Below are elastic constant C11, elastic constant C33 and elastic constant C12 for 17 crystals that contain chromium. They come from calculations with MACE-MPA-0, carried out in MACE.

```
crystal	C11 (GPa)	C33 (GPa)	C12 (GPa)
HfCrCN (P4/mmm)	490.01	544.0	186.0
TaCrC2 (R-3m)	465.63	515.4	162.9
TaCrN2 (P-6)	271.21	479.4	226.2
Cr5Mo3 (P4/mmm)	490.11	473.6	175.7
CrSi2 (P6_422)	364.98	424.6	84.4
TiCrAlC (P-3m1)	309.93	403.4	103.9
Ta3Cr3C4 (P3m1)	428.28	382.4	173.1
CrFeP2 (P-3m1)	146.37	342.9	117.5
Zr3CrN4 (R-3m)	393.21	336.0	155.8
V2CrO6 (I-42m)	165.75	260.2	146.2
Cr3FeO6 (R3)	238.70	223.7	87.5
Y2CrCoO6 (P-6m2)	201.81	212.8	116.1
LaYCr2O6 (R3)	302.30	210.4	147.8
Cr3SnP (P-42_1m)	101.91	209.4	59.5
Ba2MnCrO6 (P4/mmm)	208.90	128.8	83.1
NaCrS2 (R-3m)	142.01	94.2	45.9
RbK2Cr2AgO8 (P-3m1)	39.12	58.0	25.7
```

- The highest elastic constant C11 in the table belongs to Cr5Mo3 (490.11 GPa), the lowest to RbK2Cr2AgO8 (39.12 GPa).
- There is a tendency for elastic constant C33 and elastic constant C11 to go up together, with some exceptions.
- For CrFeP2 and LaYCr2O6 the order is different: CrFeP2 has the higher elastic constant C33 (342.9 GPa versus 210.4 GPa), while its elastic constant C11 (146.37 GPa) is lower than that of LaYCr2O6 (302.30 GPa).
- The mean elastic constant C11 is 423.46 GPa for the 4 crystals that contain carbon and 235.88 GPa for the rest.